For 12 crystals of space group Cm, we calculated the mean nearest-neighbour distance, density and minimum direct gap with r2SCAN+rVV10, using VASP. The results are collected in the table that follows.

| crystal | mean nearest-neighbour distance (Å) | density (g/cm³) | minimum direct gap (eV) |
|---|---|---|---|
| AlB2PN2 | 1.591 | 2.2 | 1.938 |
| AlB2AsN2 | 1.606 | 3.0 | 1.813 |
| AlB2SbN2 | 1.656 | 3.5 | 1.435 |
| Al3InB2N6 | 1.660 | 3.6 | 1.407 |
| AlInP2 | 2.403 | 3.7 | 1.963 |
| Y2AlBN4 | 1.773 | 4.3 | 2.500 |
| GeSn2Se3S3 | 2.548 | 5.0 | 0.881 |
| AlGa5PN5 | 1.968 | 5.3 | 0.220 |
| Sn3Sb6Te11Se | 3.020 | 6.3 | 0.396 |
| ZnPbSe2 | 2.506 | 6.4 | 1.366 |
| GeBiSbTe4 | 2.978 | 6.7 | 0.393 |
| Au3AsSeS2 | 2.337 | 8.5 | 1.228 |

Of all the crystals in the table, Y2AlBN4 has the largest minimum direct gap, at 2.500 eV, and AlGa5PN5 has the smallest, at 0.220 eV. As a rule of thumb, the density runs against the minimum direct gap here. A crystal whose minimum direct gap is larger mostly has a density that is lower.

Compare Au3AsSeS2 and AlGa5PN5: the minimum direct gap is larger for Au3AsSeS2 (1.228 eV, against 0.220 eV), while the density is higher (8.5 g/cm³, against 5.3 g/cm³). Another case of this kind involves Y2AlBN4 and AlB2AsN2. With a larger minimum direct gap of 2.500 eV against 1.813 eV for AlB2AsN2, Y2AlBN4 might be expected to follow the tendency, yet its density of 4.3 g/cm³ is higher than the 3.0 g/cm³ found for AlB2AsN2. Along AlB2PN2 1.938 eV, AlB2AsN2 1.813 eV, AlB2SbN2 1.435 eV, which differ only in one element taken from successive rows of the same group, the minimum direct gap decreases throughout. On average, the minimum direct gap is 1.819 eV for the 5 crystals that contain boron and 0.921 eV for the remaining ones.